This table holds 8 crystals of space group Pm. Its columns give the lattice parameter a and formation energy. All values came from MS-PBEl calculations in VASP 6.6.1.

```
crystal    a (Å)  formation energy (eV/atom)
Si5C7      4.181                        0.50
HfTiMo2N2  4.793                       -0.79
Ta2RuCN2   5.005                       -0.11
Ta2VCN2    5.095                       -0.67
Ta2WCN2    5.166                       -0.51
Ta2NbCN2   5.202                       -0.78
Si5Ge7     5.589                        0.02
Si5Sn7     6.036                        0.17
```

No clear pattern connected formation energy with lattice parameter a among these crystals.